### Crystals of the NiAs type: minimum direct gaps

For 6 crystals of the NiAs type, the minimum direct gaps were calculated with G0W0@PBE in ABINIT and are given in the table. Relaxation of the crystal structures had been carried out with PBE in advance. Values of the mean atomic mass derive from the formula rather than from the calculations.

```
crystal	mean atomic mass (u)	minimum direct gap (eV)
LiCl	21.2	8.896
LiBr	43.4	6.994
AlN	20.5	6.255
LiI	66.9	5.915
KI	83.0	5.837
MgTe	76.0	2.610
```

The largest minimum direct gap in the table is found for LiCl (8.896 eV), the smallest for MgTe (2.610 eV). A tendency is seen for the mean atomic mass to be lower in crystals whose minimum direct gap is larger. An exception is LiCl: its minimum direct gap is larger than that of AlN (8.896 eV against 6.255 eV), yet its mean atomic mass is higher (21.2 u against 20.5 u). The mean minimum direct gap is 7.268 eV for the 3 crystals that contain lithium and 4.901 eV for all others in the table.